Calculated minimum optical phonon frequency and lattice parameter a for crystals of space group P4mm that contain palladium

This table covers 6 crystals of space group P4mm that contain palladium. It shows minimum optical phonon frequency and lattice parameter a. These were computed with EAM, using LAMMPS 22 Jul 2025.

| crystal | min. optical phonon at Γ (cm⁻¹) | a (Å) |
|---|---|---|
| FeNi3Pd2 | 85 | 2.66 |
| FeNi4Pd2Pt | 106 | 3.72 |
| Ag3Au2Pd3 | 70 | 3.99 |
| Au5Pd3 | 35 | 2.84 |
| Ni3Pd2Pt3 | 90 | 3.80 |
| TiCo2Pd | 127 | 2.83 |

In this table, lattice parameter a and minimum optical phonon frequency show no clear relation. Au5Pd3 and TiCo2Pd have nearly the same lattice parameter a: 2.84 Å and 2.83 Å. Their minimum optical phonon frequency differs clearly: 35 cm⁻¹ against 127 cm⁻¹.